For 7 crystals that contain tellurium, we calculated the Drude plasma energy, density and volume per atom. The calculations used PBEsol and were carried out in VASP.

| crystal | Drude plasma energy (eV) | density (g/cm³) | volume per atom (Å³) |
|---|---|---|---|
| ZrPdTe4 (C2/m) | 3.6 | 7.447 | 26.312 |
| PtTe (WC type) | 5.2 | 12.169 | 22.016 |
| ZrTe2 (C2/m) | 3.2 | 6.721 | 28.528 |
| PdPtTe4 (P-3m1) | 5.3 | 9.327 | 24.091 |
| AgInTe2 (R-3m) | 5.2 | 7.616 | 26.048 |
| CoTe (NiAs type) | 4.9 | 9.268 | 16.711 |
| TlCu2Te2 (I4/mmm) | 3.7 | 8.287 | 23.512 |

The Drude plasma energy spans a range from 3.2 eV for ZrTe2 to 5.3 eV for PdPtTe4. In most cases, the crystals with the higher density also show the higher Drude plasma energy. The tendency does not hold for CoTe and AgInTe2. Of the two, CoTe has the higher density, at 9.268 g/cm³ compared with 7.616 g/cm³. But its Drude plasma energy of 4.9 eV is lower than the 5.2 eV of AgInTe2.